The table below lists the maximum gap near the Fermi level and maximum shift of a host atom of 12 point defects in crystals that contain antimony, all calculated with PBE+D3(BJ) in VASP.

| crystal | crystal structure | defect | max. gap near the Fermi level (eV) | max. shift of a host atom (Å) |
|---|---|---|---|---|
| AgSbBr4 | P2/m | O interstitial, cell of 25 atoms | 1.05 | 1.351 |
| SbSeI | Pnma | F interstitial, cell of 25 atoms | 0.74 | 0.521 |
| Sb4S4I3Br | Pm | S vacancy (site 3 of 4), cell of 23 atoms | 1.42 | 0.485 |
| Bi2Sb2Te3S3 | Cm | Bi vacancy (next to 4 S and 1 Te), cell of 29 atoms | 0.57 | 0.454 |
| Sb2S3 | C2/m | S-on-Sb antisite (3-fold site), cell of 30 atoms | 0.27 | 0.377 |
| InSb3Se6 | R3m | Se vacancy (site 6 of 6), cell of 29 atoms | 0.34 | 0.369 |
| BiSb3Te3Se3 | Cm | Te vacancy (site 3 of 3), cell of 29 atoms | 0.30 | 0.363 |
| SbI3 | P-31m | I vacancy, cell of 23 atoms | 0.65 | 0.310 |
| InSbTeSe2 | R3m | Te vacancy, cell of 34 atoms | 0.21 | 0.286 |
| BiSb3Te6 | Pm | Sb vacancy (site 3 of 3), cell of 29 atoms | 0.31 | 0.217 |
| Sb2Te2S | P1 | Te-on-S antisite (site 1 of 3), cell of 30 atoms | 0.21 | 0.167 |
| Sb2As2Te3Se3 | Cm | As-on-Sb antisite (site 1 of 2), cell of 30 atoms | 0.29 | 0.119 |

As a rule, though not a strict one, the crystals with a larger maximum shift of a host atom are also those with a larger maximum gap near the Fermi level. One exception is the S-on-Sb antisite in Sb2S3 compared with the I vacancy in SbI3. Although the maximum shift of a host atom of the S-on-Sb antisite in Sb2S3 is larger, at 0.377 Å against 0.310 Å, its maximum gap near the Fermi level of 0.27 eV is smaller than the 0.65 eV of the I vacancy in SbI3. Likewise, when we compare the Te vacancy in InSbTeSe2 with the As-on-Sb antisite in Sb2As2Te3Se3, the Te vacancy in InSbTeSe2 has the larger maximum shift of a host atom of the two, at 0.286 Å versus 0.119 Å, whereas its maximum gap near the Fermi level, 0.21 eV, is smaller than that of the As-on-Sb antisite in Sb2As2Te3Se3, which is 0.29 eV. Averaged over the 6 crystals that contain tellurium, the maximum shift of a host atom comes to 0.268 Å. For the remaining crystals the mean is 0.569 Å. The maximum shift of a host atom spans from 0.119 Å for the As-on-Sb antisite in Sb2As2Te3Se3 up to 1.351 Å for the O interstitial in AgSbBr4.